### Computed Fermi velocity and volume per atom of crystals of space group P3m1

We calculated Fermi velocity and volume per atom for 10 crystals of space group P3m1. The runs used PBEsol in Quantum ESPRESSO. Results are in the table. Note on the mass column: it is taken from the formula and was not calculated.

```
crystal,mean Fermi velocity (×10⁵ m/s),volume per atom (Å³),mean atomic mass (u)
AlCuO2,1.1,10.92,31
VSiC2,2.4,10.86,26
VMoSiC,2.5,11.66,47
CoNi2Ru,2.6,11.30,69
Co2NiRu,2.8,11.26,69
MgSiAs2,3.0,23.90,51
NiPdPt,3.1,13.54,120
NiPtIr2,3.1,13.55,160
ZrMoCN,3.3,11.32,53
OsPbAsP,4.6,23.66,126
```

- The Fermi velocity ranges from 1.1 ×10⁵ m/s for AlCuO2 to 4.6 ×10⁵ m/s for OsPbAsP.
- The trend is positive. Crystals whose Fermi velocity is higher usually show a higher mean atomic mass.
- MgSiAs2 and CoNi2Ru do not fit. With 3.0 ×10⁵ m/s against 2.6 ×10⁵ m/s, MgSiAs2 has the higher Fermi velocity. Its mean atomic mass, 51 u, is nonetheless lower than that of CoNi2Ru, 69 u.